For 12 lanthanum-doped crystals, the table gives the substitution energy and density of states near the Fermi level as calculated with r2SCAN in VASP.

\begin{tabular}{lrrrr}
\hline
crystal & crystal structure & defect & substitution energy (eV) & DOS within 0.4 eV of the Fermi level (states/eV per atom) \\
\hline
Th5Bi3 & P6\_3/mcm & La-doped, cell of 32 atoms & -0.490 & 1.118 \\
ThSbTe & P4/nmm & La-doped, cell of 24 atoms & -1.179 & 0.381 \\
SrPd2Ge2 & I4/mmm & La-doped, cell of 25 atoms & -0.679 & 0.529 \\
ThTiB4 & Cmmm & La-doped, cell of 24 atoms & 0.874 & 0.344 \\
Sr5Mg & R32 & La-doped, cell of 24 atoms & 0.435 & 1.257 \\
Ac2ZnPb & Heusler & La-doped, cell of 32 atoms & -0.131 & 0.838 \\
ThWB4 & Cmmm & La-doped, cell of 24 atoms & 0.385 & 0.273 \\
Ba3P & P6\_3/mcm & La-doped, cell of 24 atoms & 0.429 & 1.200 \\
Y5Si3 & P6\_3/mcm & La-doped, cell of 32 atoms & 0.501 & 0.567 \\
BaPtSi3 & I4mm & La-doped, cell of 25 atoms & -1.248 & 0.305 \\
YB2 & P6/mmm & La-doped, cell of 24 atoms & 1.673 & 0.324 \\
NbN & WC type & La-doped, cell of 36 atoms & 3.877 & 0.217 \\
\hline
\end{tabular}

No crystal here exceeds La-doped Sr5Mg in density of states near the Fermi level, and none falls below La-doped NbN. The substitution energy does not follow the density of states near the Fermi level in any recognisable way within this table. Taking the 3 crystals that contain boron as a group, their mean density of states near the Fermi level is 0.314 states/eV per atom, against 0.712 states/eV per atom for all others. All defects are taken as neutral. Their energies are given for atoms exchanged with the pure elements.